For 8 crystals that contain silicon, the effective electron mass, minimum direct gap and formation energy were calculated with AM05 in SIESTA 5.4.2 and are given in the table.

```
crystal	electron mass (mₑ)	minimum direct gap (eV)	formation energy (eV/atom)
SiGe2Sn3N8 (Pm)	0.2	0.914	-0.05
Zn4SiS6 (Cc)	0.2	1.708	-0.66
ZnSiN2 (P3m1)	0.2	0.828	-0.73
SnSiO4 (Pnc2)	0.3	2.130	-2.03
Mg3ZnSi2O8 (R-3m)	0.3	3.606	-2.55
Lu2CdSiO6 (R-3)	0.4	3.590	-2.72
ZrSi2GeO8 (Cmm2)	0.4	2.078	-2.43
ZrSiO4 (Cmmm)	0.6	1.262	-2.95
```

A higher formation energy mostly goes with a smaller effective electron mass in this table. ZrSi2GeO8 and Mg3ZnSi2O8 are one exception to this tendency: ZrSi2GeO8 has the higher formation energy (−2.43 eV/atom against −2.55 eV/atom), yet its effective electron mass is larger (0.4 mₑ against 0.3 mₑ). The values of formation energy span from −0.05 eV/atom for SiGe2Sn3N8 down to −2.95 eV/atom for ZrSiO4.